# Calculated density, formation energy and volume per atom of crystals of space group P4/nmm

In a series of UPET calculations with PET-OMAD-S, the density, formation energy and volume per atom were determined for 14 crystals of space group P4/nmm, and the table summarizes the outcome.

| crystal | density (g/cm³) | formation energy (eV/atom) | volume per atom (Å³) |
|---|---|---|---|
| LaSbTe | 6.9 | -1.14 | 31.00 |
| HfSiSe | 9.0 | -1.09 | 17.61 |
| HfPdSiP | 9.2 | -0.78 | 15.51 |
| TaVGe | 11.3 | -0.43 | 14.89 |
| NaAuTe | 7.9 | -0.38 | 24.44 |
| LiZnSb | 5.3 | -0.32 | 20.24 |
| Nb2Pd | 9.7 | -0.23 | 16.62 |
| LaAl2Ag | 6.0 | -0.21 | 20.71 |
| RuWN | 14.5 | -0.19 | 11.38 |
| WSiAs | 10.5 | -0.17 | 15.13 |
| AlAg | 6.9 | -0.09 | 16.20 |
| TiAg | 7.8 | -0.07 | 16.51 |
| InCd | 8.1 | 0.02 | 23.30 |
| CuW | 14.8 | 0.30 | 13.86 |

Within the table, CuW has the highest density, at 14.8 g/cm³, while LiZnSb has the lowest, at 5.3 g/cm³. As a rule, though not without exceptions, the crystals with a higher density are those with a smaller volume per atom. Not all crystals follow the trend, as InCd and AlAg show. The density is higher for InCd (8.1 g/cm³ versus 6.9 g/cm³), but the volume per atom of InCd, 23.30 Å³, is larger than that of AlAg, 16.20 Å³. Even with its larger volume per atom, InCd ends up denser than AlAg. The mean atomic mass of InCd is 113.6 u, compared with 67.4 u for AlAg, and as density equals mean atomic mass divided by volume per atom, this explains the difference. The 3 crystals that contain tungsten have a mean density of 13.3 g/cm³, while the remaining crystals average 8.0 g/cm³. With density values of 7.9 g/cm³ and 7.8 g/cm³, NaAuTe and TiAg are nearly equal in this respect, while their volume per atom values, 24.44 Å³ and 16.51 Å³, are clearly apart.